Shear moduli of crystals that contain magnesium

What follows is a table of shear moduli for 12 crystals that contain magnesium, computed with PET-OMat-S in UPET 0.3.1. Mean atomic masses are taken from the formulas rather than calculated.

| crystal | structure | shear modulus (GPa) | mean atomic mass (u) |
|---|---|---|---|
| Mg2HgSeS2 | P3m1 | 17 | 65 |
| MgHgS2 | P-4m2 | 17 | 72 |
| MgCdAg2 | Heusler | 21 | 88 |
| MgZn2CdSe2S2 | P2 | 22 | 61 |
| Mg4SiSn3P8 | P3m1 | 23 | 46 |
| MgScAg2 | Heusler | 23 | 71 |
| Mg2Si2AsP3 | C2 | 31 | 34 |
| MgNbVO6 | Cm | 36 | 29 |
| Mg3ZnSi2 | Pn-3m | 38 | 32 |
| MgZnO2 | I-42d | 45 | 30 |
| Mg2Mn6CN | P4/mmm | 61 | 40 |
| Mg2SnO4 | spinel | 80 | 33 |

Mostly, the crystals with a higher mean atomic mass show a lower shear modulus. Against the tendency, Mg2Mn6CN and MgNbVO6 stand the other way round in shear modulus: Mg2Mn6CN has the higher mean atomic mass (40 u vs. 29 u), but a shear modulus of 61 GPa, which is higher than 36 GPa. The 3 crystals that contain oxygen have a mean shear modulus of 54 GPa, the others one of 28 GPa.